We report the volume per atom, density and density of states near the Fermi level of 12 crystals of three elements, calculated at the PBE level with VASP 6.6.1. Unlike the other columns, the mean atomic mass is determined by the formula and not by calculation.

| crystal | structure | volume per atom (Å³) | mean atomic mass (u) | density (g/cm³) | DOS within 0.2 eV of the Fermi level (states/eV per atom) |
|---|---|---|---|---|---|
| In4As3N | P-43m | 25.6 | 87.3 | 5.650 | 0.100 |
| Hg2PBr | R3m | 31.8 | 128.0 | 6.686 | 0.122 |
| LiAl2Pd | Heusler | 14.2 | 41.8 | 4.886 | 0.226 |
| CuAg5Sb2 | Pmm2 | 19.1 | 105.8 | 9.180 | 0.256 |
| VWO5 | I4mm | 16.9 | 45.0 | 4.416 | 0.333 |
| LaGaSe3 | cubic perovskite | 25.1 | 89.1 | 5.905 | 0.334 |
| Mg2Hg3Pt3 | Pm | 19.4 | 154.5 | 13.242 | 0.425 |
| Ni2CuO3 | P-3m1 | 9.4 | 38.2 | 6.753 | 0.433 |
| CaRu2Ge2 | I4/mmm | 18.5 | 77.5 | 6.971 | 0.471 |
| Zr6CuAu2 | C2/m | 20.8 | 111.6 | 8.919 | 0.589 |
| CuRhP | P-62m | 12.9 | 65.8 | 8.444 | 0.681 |
| CoCu2Ag | Pmmm | 13.3 | 73.5 | 9.197 | 0.909 |

Values of the volume per atom range from 9.4 Å³ for Ni2CuO3 to 31.8 Å³ for Hg2PBr. On the whole, the data show a positive tendency, with a larger volume per atom mostly found alongside a higher mean atomic mass.

One exception is Mg2Hg3Pt3 relative to In4As3N. The mean atomic mass is 154.5 u for Mg2Hg3Pt3 and 87.3 u for In4As3N, but the volume per atom of Mg2Hg3Pt3, 19.4 Å³, is smaller than the 25.6 Å³ of In4As3N. A mean volume per atom of 15.1 Å³ is obtained for the 5 crystals that contain copper, as opposed to 21.6 Å³ for the rest of the set.